Calculated maximum atomic spin moment and maximum gap near the Fermi level of 11 point defects in crystals that contain tellurium are collected in the table. All values were obtained with HSE06 in VASP. All structures used here were relaxed beforehand with PBE.

| crystal | crystal structure | defect | max. spin moment of an atom (μB) | max. gap near the Fermi level (eV) |
|---|---|---|---|---|
| Mg3Te2Se | P6_3mc | Ga-doped, cell of 36 atoms | 0.253 | 1.77 |
| Ga2CdTe4 | I-4 | Cd vacancy, cell of 34 atoms | 0.217 | 1.19 |
| Ga2Te2S | Cc | Ga vacancy (next to 1 S and 3 Te), cell of 39 atoms | 0.202 | 0.85 |
| BiSbTe2Se | – | Sb vacancy, sheet, cell of 34 atoms | 0.182 | 1.12 |
| Sb2Te2Se | – | Bi-doped, sheet, cell of 35 atoms | 0.144 | 0.37 |
| GeSb2Te2Se2 | – | Ge-on-Sb antisite (next to 6 Te), sheet, cell of 28 atoms | 0.140 | 0.79 |
| KBiTe2 | R-3m | P-doped, −0.8% biaxial strain in the (0001) plane, cell of 28 atoms | 0.134 | 1.30 |
| Sb2Te3 | – | Sb-on-Te antisite (3-fold site), sheet, cell of 35 atoms | 0.071 | 0.80 |
| Al2CdTe4 | I-4 | Zn-doped, cell of 35 atoms | 0.069 | 2.08 |
| ZnCdTeSe | Pmm2 | As-doped, cell of 32 atoms | 0.064 | 1.01 |
| MgTe | wurtzite | Li interstitial, cell of 37 atoms | 0.042 | 2.73 |

The largest maximum atomic spin moment in the set belongs to Ga-doped Mg3Te2Se, at 0.253 μB, while the Li interstitial in MgTe has the smallest maximum atomic spin moment, at 0.042 μB. No systematic trend connects the maximum atomic spin moment with the maximum gap near the Fermi level in the table.